### Computed densities of states near the Fermi level of crystals of space group P6_3/mmc

For 13 crystals of space group P6_3/mmc, the densities of states near the Fermi level were calculated with rSCAN in VASP 6.6.1 and collected in the table below. The structures used here had first been relaxed with r2SCAN. The column of mean atomic mass was derived from the chemical formula alone and was not calculated.

```
crystal  mean atomic mass (u)  DOS within 0.2 eV of the Fermi level (states/eV per atom)
La2In                     131                                                      1.382
BaTiTe3                   114                                                      0.397
V3Pb                       90                                                      1.172
WMoN2                      77                                                      0.320
V3Sn                       68                                                      1.179
ScGaGe                     62                                                      0.494
V3Ge                       56                                                      0.843
Ti2InN                     56                                                      0.538
LiZn3                      51                                                      0.232
Ni2Si                      48                                                      0.536
MgScGe                     47                                                      0.378
V3Si                       45                                                      0.817
Sc2Al                      39                                                      1.209
```

The density of states near the Fermi level was highest for La2In and lowest for LiZn3, with values of 1.382 states/eV per atom and 0.232 states/eV per atom. In this set, the density of states near the Fermi level did not follow the mean atomic mass in any clear way. The 4 crystals that contain vanadium had a mean density of states near the Fermi level of 1.003 states/eV per atom, the others one of 0.610 states/eV per atom. Along V3Si 0.817 states/eV per atom, V3Ge 0.843 states/eV per atom, V3Sn 1.179 states/eV per atom, V3Pb 1.172 states/eV per atom, one element moved down its group while the others stayed the same, and the density of states near the Fermi level did not move steadily either way.